# Crystals that contain nitrogen and their calculated band gap and effective hole mass

Calculations with SCAN in VASP provide the band gap and effective hole mass of the 8 crystals that contain nitrogen compiled below.

```
crystal,structure,band gap (eV),hole mass (mₑ)
AlB3N4,P-4m2,3.900,0.831
CaCN2,R-3m,3.888,0.860
Y2AlGaN4,I-4,3.101,1.220
GaN,zinc blende,2.033,0.364
YAl3InN5,Imm2,1.881,0.486
InAlN2,P3m1,1.334,0.492
AlGaIn2N4,I-4,1.327,0.409
ScBN2,P-4m2,0.988,1.307
```

The band gap shows no systematic dependence on the effective hole mass among these crystals. Among the entries, the largest band gap belongs to AlB3N4, at 3.900 eV, and the smallest to ScBN2, at 0.988 eV.